Crystals that contain titanium: volume per atom and density

The volume per atom and density given here for 9 crystals that contain titanium are computed values. They come from PBE calculations carried out with Quantum ESPRESSO. The mean atomic mass is not a calculated result. It follows directly from the chemical formula.

```
crystal             mean atomic mass (u)  volume per atom (Å³)  density (g/cm³)
Ti2GeO6 (C2)                        29.4                  18.1              2.7
Ti8O13 (R-3)                        28.1                  11.7              4.0
Mg2HfTiO6 (P4mm)                    37.1                  13.6              4.5
Ti3SeS2 (P-6m2)                     47.8                  15.6              5.1
LiTi2Te4 (spinel)                   87.6                  27.7              5.2
TiZn3 (Cu3Au type)                  61.0                  15.1              6.7
TiNbCr2N2 (P4mm)                    45.5                  10.8              7.0
TiTaMo10 (I4/mmm)                   99.0                  16.0             10.3
TiWN2 (P-3m1)                       64.9                   9.9             10.8
```

Sorting by density roughly sorts the crystals by mean atomic mass as well. Where the density is higher, the mean atomic mass is usually higher. TiNbCr2N2 and LiTi2Te4 run against this trend. TiNbCr2N2 has the higher density (7.0 g/cm³ against 5.2 g/cm³). Yet its mean atomic mass is lower, at 45.5 u against 87.6 u. LiTi2Te4 is less dense than TiNbCr2N2, although its atoms are heavier. The reason is the space each atom occupies. The volume per atom is 27.7 Å³ for LiTi2Te4 and 10.8 Å³ for TiNbCr2N2. Since density is mean atomic mass over volume per atom, the larger volume of LiTi2Te4 outweighs its heavier atoms. Of all crystals listed, TiWN2 has the highest density (10.8 g/cm³). Ti2GeO6 has the lowest density (2.7 g/cm³).